**Comparing crystals of space group P-4m2 that contain phosphorus by mean nearest-neighbour distance, lattice parameter c and band gap**

None of the numbers below were measured. The mean nearest-neighbour distance, lattice parameter c and band gap of these 6 crystals of space group P-4m2 that contain phosphorus were calculated with RPBE in SIESTA 5.4.2. One property here is not a result of the calculations at all: the mean atomic mass follows from the formula alone.

| crystal | mean nearest-neighbour distance (Å) | mean atomic mass (u) | c (Å) | band gap (eV) |
|---|---|---|---|---|
| In2AsP | 2.6546 | 84 | 6.162 | 0.000 |
| AlSbP2 | 2.5004 | 53 | 6.315 | 0.000 |
| AlInP2 | 2.4645 | 51 | 5.795 | 1.573 |
| Al2AsP | 2.4392 | 40 | 5.669 | 1.367 |
| Al2PN | 2.0894 | 25 | 4.951 | 0.000 |
| B2PN | 1.7497 | 17 | 4.181 | 0.611 |

Crystals with a higher mean atomic mass tend to have a larger lattice parameter c as well, though not in every case. Compare In2AsP with AlSbP2. In2AsP has a higher mean atomic mass, 84 u against 53 u, and still its lattice parameter c, at 6.162 Å, is smaller than that of AlSbP2, at 6.315 Å. AlSbP2 has the largest lattice parameter c in the table, at 6.315 Å, and B2PN the smallest, at 4.181 Å.

Band gaps calculated with RPBE usually come out smaller than measured ones.